Each row of the table belongs to one of 8 crystals that contain oxygen and shows its mean nearest-neighbour distance, band gap and density, as the unnamed code calculates them with PBEsol.

| crystal | mean nearest-neighbour distance (Å) | band gap (eV) | density (g/cm³) |
|---|---|---|---|
| LiInO2 (I4_1/amd) | 2.172 | 1.9 | 5.86 |
| La2TiCoO6 (Fm-3m) | 2.081 | 0.0 | 7.02 |
| RbTaO3 (cubic perovskite) | 2.178 | 2.1 | 8.02 |
| ZnCd5O6 (R32) | 2.129 | 0.0 | 6.89 |
| MoO3 (P4/ncc) | 1.800 | 0.6 | 4.44 |
| Ce3HfO8 (P4/mmm) | 2.285 | 1.9 | 8.06 |
| Sc2TaBiO8 (I-4) | 2.002 | 1.5 | 7.51 |
| W2S3O3 (Cmm2) | 1.973 | 0.0 | 4.41 |

The density ranges from 4.41 g/cm³ for W2S3O3 to 8.06 g/cm³ for Ce3HfO8. As a rule, the mean nearest-neighbour distance is larger where the density is higher. Compare Sc2TaBiO8 with LiInO2: the density is 7.51 g/cm³ for Sc2TaBiO8 and 5.86 g/cm³ for LiInO2, while the mean nearest-neighbour distance is 2.002 Å and 2.172 Å. So the crystal with the higher density here has the smaller mean nearest-neighbour distance.

Band gaps calculated with PBEsol are usually smaller than measured ones.